For 9 crystals that contain gold I give here the volume per atom and density. The values come from my own calculations with PBEsol, run in GPAW.

```
crystal	structure	volume per atom (Å³)	density (g/cm³)
Cs4AuRhC4	P-3m1	28.8	5.06
ScAuP	P-62m	16.9	8.93
InAg9AuSn	Pm	17.5	11.07
Ag3Au3Bi2	Pmm2	20.4	13.53
ZnCdAu2	P2/m	17.1	13.91
Au2C	P4_2/mnm	15.2	14.78
TlAuPd2	P4_2/mmc	16.9	15.05
Au2Pb	cubic Laves	21.1	15.74
AgAu4	C2/m	17.1	17.36
```

I find the highest density for AgAu4 and the lowest for Cs4AuRhC4, at 17.36 g/cm³ and 5.06 g/cm³ respectively. Between volume per atom and density there is no evident link in these data. I compute density as mean atomic mass over volume per atom. For mass in u and volume in Å³, a factor of 1.6605 converts the result to g/cm³.